# Calculated values for films that contain nickel, density of states near the Fermi level and work function

Using WC in SIESTA, we computed the density of states near the Fermi level and work function of 15 films that contain nickel. The table summarizes what came out. Keep in mind that the geometries come from an earlier relaxation with PBE.

| crystal | crystal structure | film | DOS within 0.2 eV of the Fermi level (states/eV per atom) | work function (eV) |
|---|---|---|---|---|
| NbNiSi(110) | half-Heusler | 6.0 Å | 0.56 | 4.37 |
| NiSi(001) | Pnma | 14.0 Å | 0.40 | 4.35 |
| NiPdGe(001) | P4/nmm | 12.6 Å | 0.19 | 4.34 |
| Ni3Te2(010) | P2_1/m | 11.5 Å | 0.97 | 4.54 |
| BaNi2P2(101) | I4/mmm | 7.5 Å | 0.77 | 3.80 |
| Fe2NiPt(110) | Pmmm | 8.6 Å | 0.86 | 4.83 |
| YAlNi(10-10) | P-62m | 6.0 Å | 0.85 | 2.44 |
| VNi3(100) | I4/mmm | 7.1 Å | 1.25 | 4.34 |
| NiS2(001) | Pnma | 11.1 Å | 0.66 | 5.02 |
| Ni2SiGe(010) | P2_1/m | 3.4 Å | 0.65 | 4.52 |
| ZnFeNiSn(110) | P4mm | 6.4 Å | 0.73 | 4.30 |
| TiNi4W(100) | C2/m | 7.8 Å | 1.14 | 4.35 |
| NiPdSi2(100) | P2_1 | 13.6 Å | 0.36 | 4.83 |
| In2Ni3Sb2(001) | C2/m | 10.3 Å | 0.65 | 4.38 |
| NiPtSiGe(100) | Pmn2_1 | 5.4 Å | 0.57 | 4.56 |

The density of states near the Fermi level and the work function of these crystals do not follow each other in any clear way. Fe2NiPt(110) and YAlNi(10-10) have nearly the same density of states near the Fermi level (0.86 states/eV per atom and 0.85 states/eV per atom), but clearly different work function: 4.83 eV against 2.44 eV.